## A table of volume per atom, density and effective hole mass for crystals of four elements

Here we look at 16 crystals of four elements. Their volume per atom, density and effective hole mass, as listed below, are results of calculations with r2SCAN, performed in VASP. The column of mean atomic masses requires no calculation of this kind, since it is determined by the formula alone. Whether all of these crystals can be made is a question that calculations of this kind do not answer. Some of them exist only on paper.

| crystal | structure | volume per atom (Å³) | mean atomic mass (u) | density (g/cm³) | hole mass (mₑ) |
|---|---|---|---|---|---|
| Pb4TeSe2S | I4/mmm | 30.3 | 143 | 7.865 | 0.12 |
| Pb4TeSeS2 | I-4m2 | 29.6 | 137 | 7.720 | 0.12 |
| In3AgP2Se2 | P-4m2 | 26.9 | 84 | 5.194 | 0.17 |
| AlIn3Ag4Te8 | C2 | 33.2 | 114 | 5.701 | 0.20 |
| Mg3Hg3Te5Se | P3m1 | 33.4 | 116 | 5.762 | 0.21 |
| AlGaCu2Se4 | I-4 | 21.7 | 67 | 5.157 | 0.35 |
| YSc2InN4 | C2/m | 12.6 | 44 | 5.771 | 0.60 |
| LaAlPbO4 | I4mm | 12.9 | 62 | 8.016 | 0.64 |
| La2YAl3O9 | P-3m1 | 10.6 | 39 | 6.205 | 0.86 |
| Sc3Zn2AlO8 | R-3m | 11.3 | 30 | 4.403 | 1.02 |
| BaCaTi2O6 | Amm2 | 12.2 | 37 | 5.004 | 1.29 |
| Bi2Se2ICl | Pmn2_1 | 33.7 | 123 | 6.067 | 1.72 |
| ZrHfTi2O8 | I-4 | 10.7 | 41 | 6.409 | 1.75 |
| NbAlSi2O8 | I-4m2 | 9.7 | 25 | 4.342 | 1.84 |
| SiGePbO6 | P2 | 17.6 | 45 | 4.246 | 2.93 |
| Sc2AlInO6 | Cm | 11.6 | 33 | 4.694 | 3.32 |

The table suggests a connection between mean atomic mass and volume per atom. Crystals with a higher mean atomic mass usually show a larger volume per atom as well. The tendency does not hold for every pair. Compare Pb4TeSe2S and Mg3Hg3Te5Se: Pb4TeSe2S has the higher mean atomic mass (143 u against 116 u), while its volume per atom is smaller (30.3 Å³ against 33.4 Å³). Another exception is found when Pb4TeSeS2 is compared with AlIn3Ag4Te8. The mean atomic mass of Pb4TeSeS2 is higher, at 137 u compared with 114 u for AlIn3Ag4Te8, but its volume per atom of 29.6 Å³ is smaller than the value of 33.2 Å³ for AlIn3Ag4Te8. The 4 crystals that contain tellurium have a mean volume per atom of 31.6 Å³, while the others have a mean of 16.0 Å³.